Values for mean nearest-neighbour distance and elastic constant C44 of 6 crystals of the CsCl type come from r2SCAN+D3(BJ) calculations run in GPAW 26.7.0.

```
crystal,mean nearest-neighbour distance (Å),C44 (GPa)
LiAu,2.6635,45.73
LiIn,2.8893,45.54
LiHg,2.8370,32.83
LiMg,2.9443,31.34
CsCl,3.5501,11.39
CsI,3.9558,7.94
```

Crystals with a higher elastic constant C44 mostly have a smaller mean nearest-neighbour distance. One exception is LiIn. Its elastic constant C44 is higher than that of LiHg (45.54 GPa vs 32.83 GPa), but its mean nearest-neighbour distance is larger (2.8893 Å vs 2.8370 Å).